## Crystals of four elements compared by Debye temperature, bulk modulus, Poisson's ratio and longitudinal speed of sound

The Debye temperature, bulk modulus, Poisson's ratio and longitudinal speed of sound shown here were calculated for 16 crystals of four elements with MACE at the MACE-MPA-0 level.

```
crystal,elastic Debye temperature (K),bulk modulus (GPa),Poisson's ratio,longitudinal speed of sound (km/s)
BaSrCu2Ge6 (Amm2),220,54,0.33,3.6
PdPt3BiSb7 (R3),228,87,0.30,3.7
Ga2In2Sb3As (Pm),211,45,0.29,3.7
Ga2In2Sb3P (Amm2),214,48,0.31,3.8
K4ZnCd3O6 (P1),270,49,0.33,4.2
TaNbBi2O8 (P2),323,94,0.30,4.3
Fe3Ni5Pt3Ir (Pmmm),380,221,0.31,5.1
SrCaHf2O6 (Pmm2),400,138,0.32,5.6
KLaHf2O6 (Pmm2),446,144,0.27,5.8
BaGe2PbO6 (Fm-3m),485,159,0.26,6.0
HfTi2VO8 (Pm),331,104,0.40,6.2
Li2ZnSi2O6 (P2),538,93,0.32,7.3
ScAl3Ga4O12 (P1),618,160,0.29,7.6
MgHfAl2O6 (P4/mmm),687,199,0.25,7.7
MgZn3Si4N8 (P1),753,185,0.25,8.7
Ti2Nb2C3N (I4/mmm),803,294,0.24,9.1
```

Crystals with higher bulk moduli mostly have higher Debye temperatures as well. Compare Fe3Ni5Pt3Ir and Li2ZnSi2O6. With 221 GPa, the bulk modulus of Fe3Ni5Pt3Ir is higher than the 93 GPa of Li2ZnSi2O6, yet its Debye temperature, 380 K, is lower than 538 K.